# Table of minimum direct gap, electron affinity and ionisation energy for films with (110) faces

We ran HSEsol calculations in the unnamed plane-wave code for 6 films with (110) faces, and the table gives their minimum direct gap, electron affinity and ionisation energy. The geometries were taken from an earlier relaxation with r2SCAN.

```
crystal       crystal structure    film  minimum direct gap (eV)  electron affinity (eV)  ionisation energy (eV)
K2SiF6(110)               Fm-3m  11.4 Å                    8.974                   0.974                    9.95
ThCl4(110)             I4_1/amd  11.9 Å                    5.314                   3.824                    9.13
ThSiO4(110)            I4_1/amd  12.6 Å                    5.833                   2.294                    8.13
InAgSe2(110)              I-42d   6.6 Å                    2.248                   4.093                    6.30
CdGeAs2(110)              I-42d   8.4 Å                    1.431                   4.234                    5.42
LaNiBi(110)        half-Heusler   7.0 Å                    0.246                   3.392                    3.64
```

The minimum direct gap and the ionisation energy tend to rise together: a larger minimum direct gap usually comes with a higher ionisation energy. Compare ThSiO4(110) with ThCl4(110). With 5.833 eV, ThSiO4(110) has a larger minimum direct gap than ThCl4(110) (5.314 eV), and still its ionisation energy of 8.13 eV is lower than that of ThCl4(110), which is 9.13 eV. For the ionisation energy, the two ends of the table are LaNiBi(110) at 3.64 eV and K2SiF6(110) at 9.95 eV.